**On the Poisson's ratio, elastic constant C11 and elastic constant C44 of crystals of space group R3 that contain platinum**

The following table holds calculated Poisson's ratio, elastic constant C11 and elastic constant C44 for 10 crystals of space group R3 that contain platinum. The calculations used MACE-MPA-0 and were run in MACE.

```
crystal     Poisson's ratio  C11 (GPa)  C44 (GPa)
Co3PtSi4               0.35        338       74.4
Pt4SbP7                0.28        304      101.2
Al4Ni3Pt               0.30        260       79.5
Ni2PtTeO6              0.35        231       58.2
Pt4SbAs7               0.29        213       69.2
Pt3RuSi3Ge             0.43        208       17.0
Al3Pd3PtGe             0.33        207       53.7
In4Ni3Pt               0.38        142       32.7
Pd3PtSi4               0.44        133       16.5
Pt3PO4F3               0.26         34       26.5
```

On the whole, a higher elastic constant C11 goes with a higher elastic constant C44. The tendency does not hold for Pt3RuSi3Ge and In4Ni3Pt. Although Pt3RuSi3Ge has a higher elastic constant C11 (208 GPa, compared with 142 GPa), its elastic constant C44 is lower: 17.0 GPa against 32.7 GPa. With 101.2 GPa, Pt4SbP7 has the highest elastic constant C44 of all, while the elastic constant C44 of Pd3PtSi4, 16.5 GPa, is the lowest in the table. Although the elastic constant C11 of Pt3RuSi3Ge (208 GPa) is close to that of Al3Pd3PtGe (207 GPa), their elastic constants C44 differ clearly, at 17.0 GPa and 53.7 GPa.